Calculations with PBE in SIESTA give the surface energy, work function and density of states near the Fermi level of the 16 films that contain gold shown in the table.

| crystal | crystal structure | film | surface energy (J/m²) | work function (eV) | DOS within 0.2 eV of the Fermi level (states/eV per atom) |
|---|---|---|---|---|---|
| AuPt(101) | P4/mmm | 6.4 Å | 1.6 | 4.974 | 1.127 |
| Cu2AuPdSn2(100) | I4mm | 6.0 Å | 1.0 | 4.348 | 0.413 |
| AgAu2Pd(11-20) | P-6m2 | 4.3 Å | 1.3 | 4.715 | 0.596 |
| CoAuSi2(010) | Pmc2_1 | 6.0 Å | 1.5 | 4.128 | 0.736 |
| Hf2Au(001) | I4/mmm | 5.9 Å | 3.0 | 3.262 | 1.994 |
| Zn2CoAu(110) | P4/mmm | 4.4 Å | 1.4 | 4.078 | 0.891 |
| AuPd(11-20) | R-3m | 8.6 Å | 1.5 | 4.837 | 0.965 |
| AuPtSn2(11-20) | P-3m1 | 6.4 Å | 0.9 | 4.182 | 0.568 |
| ZrMnInAu(110) | P4mm | 7.4 Å | 1.1 | 3.928 | 0.861 |
| In8CuAu(010) | C222 | 11.9 Å | 0.4 | 3.682 | 0.489 |
| YAuSn(10-10) | P6_3mc | 16.3 Å | 1.3 | 4.317 | 0.364 |
| InAgAu3(11-20) | P3m1 | 9.2 Å | 0.8 | 4.395 | 0.341 |
| InAu3(100) | Pmmn | 4.8 Å | 0.8 | 4.813 | 0.363 |
| LaAl3Au(100) | I4mm | 6.6 Å | 1.3 | 3.577 | 0.584 |
| CuAu2(0001) | P-3m1 | 13.4 Å | 0.8 | 4.821 | 0.287 |
| In2Au(110) | antifluorite | 9.5 Å | 0.6 | 3.971 | 0.399 |

In most cases the density of states near the Fermi level is higher where the surface energy is higher. YAuSn(10-10) departs from this: its surface energy is higher than that of AuPtSn2(11-20) (1.3 J/m² against 0.9 J/m²), yet its density of states near the Fermi level is lower (0.364 states/eV per atom against 0.568 states/eV per atom).